### Point defects in crystals that contain manganese: calculated maximum atomic spin moment and distance to the site's neighbours

In the table, calculated values of the maximum atomic spin moment and distance to the site's neighbours are given for 11 point defects in crystals that contain manganese. The calculations were performed with VASP at the PBEsol level.

```
crystal      crystal structure                             defect  max. spin moment of an atom (μB)  mean distance to neighbours (Å)
Ba2MnMoO6                Fm-3m                            16.7% N                              3.40                           1.8971
ZrMnF6                   Fm-3m         Sc-doped, cell of 32 atoms                              4.49                           2.0545
MnF2                  P4_2/mnm         Cr-doped, cell of 24 atoms                              4.52                           2.1106
EuMnCoAs2                I-4m2                             25% Ge                              6.47                           2.3245
MnB2                    P6/mmm         Ag-doped, cell of 24 atoms                              2.27                           2.3545
MnAl4Ni3                P4/mmm                           6.25% Ge                              2.03                           2.4556
Mg2Mn3AlSe8               R-3m         Ga-doped, cell of 28 atoms                              3.78                           2.4746
MnFe2Ni5                  Cmmm                             25% Al                              2.80                           2.4971
MnZn                 CsCl type                           6.25% Ga                              2.79                           2.5326
K2MnS2                    Ibam                             25% Br                              3.83                           2.8946
MnBiSbTe4                    –  Sn-doped, sheet, cell of 28 atoms                              4.10                           3.0859
```

The maximum atomic spin moment ranges from 2.03 μB for MnAl4Ni3 with 6.25% Ge to 6.47 μB for EuMnCoAs2 with 25% Ge. Within this table, the distance to the site's neighbours shows no recognisable trend with the maximum atomic spin moment.